## Table of transverse speed of sound, longitudinal speed of sound and lattice parameter a: crystals with the half-Heusler structure

The transverse speed of sound, longitudinal speed of sound and lattice parameter a of 12 crystals with the half-Heusler structure were computed with UPET 0.3.1, using PET-OMAD-S, and are shown in the following table.

```
crystal  transverse speed of sound (km/s)  longitudinal speed of sound (km/s)  a (Å)
YPtBi                                 2.0                                3.68  6.647
HfPdPb                                1.9                                3.68  6.366
LiHgP                                 2.1                                3.77  6.058
HfIrSb                                2.0                                4.22  6.273
HfPtSi                                2.2                                4.41  6.041
MgCuSb                                2.5                                4.44  6.160
PdPtSi                                1.8                                4.55  5.657
LiGaGe                                2.8                                4.64  5.938
NbCoSb                                2.3                                4.96  5.903
LiZnP                                 3.8                                6.11  5.671
TiNiSi                                4.3                                7.29  5.522
LiAlSi                                5.0                                8.19  5.899
```

There is a tendency for the longitudinal speed of sound to be higher when the transverse speed of sound is higher. Compare LiHgP with PdPtSi. The transverse speed of sound of LiHgP is higher (2.1 km/s against 1.8 km/s), while its longitudinal speed of sound is lower (3.77 km/s against 4.55 km/s), contrary to the tendency. The mean transverse speed of sound is 3.4 km/s for the 4 crystals that contain lithium and 2.4 km/s for all others.